## Mean nearest-neighbour distance and surface energy for a set of films that contain germanium

For 20 films that contain germanium, the table gives mean nearest-neighbour distance and surface energy as calculated with PBE in CP2K.

| crystal | crystal structure | film | mean nearest-neighbour distance (Å) | surface energy (J/m²) |
|---|---|---|---|---|
| SrAlGe(11-20) | P-6m2 | 10.8 Å | 2.814 | 0.75 |
| TaSiGe(0001) | P3_212 | 6.6 Å | 2.626 | 2.05 |
| LaPtGe(110) | I4_1md | 4.6 Å | 2.609 | 0.97 |
| V2WGe6(001) | C222 | 19.9 Å | 2.568 | 1.28 |
| WSiGe(001) | Cmcm | 6.9 Å | 2.544 | 1.88 |
| Ge2TeS(010) | Cm | 12.1 Å | 2.521 | 0.26 |
| PtGe2(010) | Pnnm | 9.3 Å | 2.516 | 1.12 |
| PtGe(100) | Pnma | 8.7 Å | 2.515 | 1.33 |
| NiPdGe(001) | P4/nmm | 12.4 Å | 2.462 | 1.05 |
| NiPtSiGe(110) | P4mm | 7.0 Å | 2.450 | 0.75 |
| NiRuGe2(100) | P2_1 | 9.5 Å | 2.439 | 1.39 |
| NiPtGe2(100) | Pmn2_1 | 5.4 Å | 2.411 | 1.24 |
| NiSiGe(110) | half-Heusler | 9.8 Å | 2.392 | 0.92 |
| Cu2GeSe3(010) | Imm2 | 11.9 Å | 2.392 | 0.24 |
| NiPdSiGe(010) | Pmc2_1 | 17.8 Å | 2.386 | 1.52 |
| NiGe(100) | Pnma | 5.4 Å | 2.369 | 1.53 |
| Ni2SiGe(010) | Pmn2_1 | 5.3 Å | 2.362 | 1.62 |
| Si4GeC(110) | P-1 | 13.8 Å | 2.022 | 1.87 |
| GeO2(001) | I4_1/amd | 9.1 Å | 1.915 | 1.76 |
| SiGeO4(010) | P2_12_12 | 4.7 Å | 1.665 | 0.42 |

Sorting by mean nearest-neighbour distance leaves the surface energy without any clear pattern. For NiPtGe2(100), mean nearest-neighbour distance 2.411 Å and surface energy 1.24 J/m², for Cu2GeSe3(010), 2.392 Å and 0.24 J/m²: close in mean nearest-neighbour distance, clearly apart in surface energy. At 2.814 Å, the mean nearest-neighbour distance of SrAlGe(11-20) is the largest in the table. At 1.665 Å, that of SiGeO4(010) is the smallest.